Using MACE with MACE-MPA-0, density and volume per atom were calculated for 14 crystals of three elements. The table gives the results. Unlike the other columns, the mean atomic mass needs no calculation, only the formula.

| crystal | structure | density (g/cm³) | volume per atom (Å³) | mean atomic mass (u) |
|---|---|---|---|---|
| AlBC | P-6m2 | 2.79 | 9.89 | 16.6 |
| MgTiO3 | R-3c | 3.78 | 10.54 | 24.0 |
| MgCo4O8 | R3m | 4.73 | 10.48 | 29.8 |
| Ca4Nb2O9 | P-3m1 | 3.68 | 14.76 | 32.7 |
| TaAlO4 | I4_1/amd | 6.86 | 10.96 | 45.3 |
| Ni2PtSi6 | I4/mmm | 6.14 | 14.46 | 53.4 |
| Zn2Cd3O5 | R-3m | 7.48 | 12.16 | 54.8 |
| Zn5Se2S3 | R3m | 4.47 | 21.58 | 58.1 |
| ZrHf4O10 | C2/m | 9.72 | 10.99 | 64.3 |
| MoSiGe | P3_212 | 7.56 | 14.39 | 65.6 |
| InCuSe2 | R3m | 5.53 | 25.25 | 84.1 |
| RbHgSe | Cmcm | 5.46 | 37.01 | 121.7 |
| Fe2PtPb | F-43m | 13.07 | 16.32 | 128.5 |
| Ta3Ru5W2 | P2/m | 15.03 | 15.65 | 141.6 |

Sorting by mean atomic mass puts the crystals roughly, but not strictly, in order of rising volume per atom. Not every pair fits. ZrHf4O10 has 64.3 u for the mean atomic mass and Ca4Nb2O9 has 32.7 u, but the volume per atom of ZrHf4O10 (10.99 Å³) is smaller than that of Ca4Nb2O9 (14.76 Å³).